**Crystals that contain tungsten compared by volume per atom, maximum zone-centre phonon frequency without LO shift and minimum optical phonon frequency**

For 9 crystals that contain tungsten, the table gives the volume per atom, maximum zone-centre phonon frequency without LO shift and minimum optical phonon frequency that PBEsol calculations in VASP yield.

| crystal | volume per atom (Å³) | max. phonon at Γ, no LO shift (cm⁻¹) | min. optical phonon at Γ (cm⁻¹) |
|---|---|---|---|
| TaV2W (Heusler) | 14.72 | 263.34 | 153.9 |
| TaNbW2Si8 (Cmm2) | 13.89 | 407.31 | 104.3 |
| AgW3 (Fm-3m) | 15.94 | 167.49 | 93.0 |
| AgW3 (Immm) | 15.94 | 219.84 | 86.5 |
| IrWO5 (Amm2) | 13.05 | 952.29 | 74.8 |
| ZnWN2 (P6_3/mmc) | 9.78 | 727.12 | 49.8 |
| Nb5Co4W (P4/mmm) | 14.30 | 256.89 | 34.6 |
| W2Mo (Immm) | 15.94 | 233.16 | -46.4 |
| WMoSe6 (P4mm) | 32.97 | 354.59 | -75.0 |

Crystals with a larger volume per atom mostly have a lower maximum zone-centre phonon frequency without LO shift. Compare WMoSe6 with AgW3 (Fm-3m): the volume per atom is 32.97 Å³ for WMoSe6 and 15.94 Å³ for AgW3 (Fm-3m), while the maximum zone-centre phonon frequency without LO shift is 354.59 cm⁻¹ and 167.49 cm⁻¹. So the crystal with the larger volume per atom here has the higher maximum zone-centre phonon frequency without LO shift. Of all entries, WMoSe6 has the largest volume per atom, at 32.97 Å³, and ZnWN2 the smallest volume per atom, at 9.78 Å³. We write imaginary phonon frequencies as negative values in the table. When one appears, the structure is not stable in the form shown.